The table below lists the volume per atom, formation energy and density of 10 crystals of space group Cm, which I calculated with MACE-MPA-0 in MACE. Unlike the calculated columns, the mean atomic mass needs nothing beyond the formula.

| crystal | volume per atom (Å³) | formation energy (eV/atom) | density (g/cm³) | mean atomic mass (u) |
|---|---|---|---|---|
| Zn3BeO4 | 10.9 | -1.808 | 5.10 | 33.64 |
| In4Sb3P | 33.5 | -0.124 | 5.30 | 106.94 |
| Ta3Si4Ge2C5 | 12.6 | 0.088 | 8.08 | 61.46 |
| SiO2 | 19.3 | -2.970 | 1.72 | 20.03 |
| Ga3In3AsP5 | 24.3 | -0.283 | 4.46 | 65.29 |
| Zn3CdHg2Se6 | 27.1 | -0.511 | 6.05 | 98.63 |
| HfSi2GePb2N8 | 11.8 | -0.079 | 8.37 | 59.55 |
| In4TeSe2S | 30.4 | -0.404 | 5.30 | 97.11 |
| Ga3In3As2P4 | 24.7 | -0.292 | 4.63 | 68.95 |
| Fe2CoNi2 | 11.4 | -0.002 | 8.42 | 57.60 |

Of all entries, Fe2CoNi2 shows the highest density (8.42 g/cm³), while SiO2 shows the lowest density (1.72 g/cm³). Formation energy and density broadly move together. Most crystals with a higher formation energy also have a higher density. I find that Ga3In3AsP5 and Zn3CdHg2Se6 break the tendency. Ga3In3AsP5 has the higher formation energy (-0.283 eV/atom to -0.511 eV/atom), while its density, 4.46 g/cm³, is lower than that of Zn3CdHg2Se6, 6.05 g/cm³.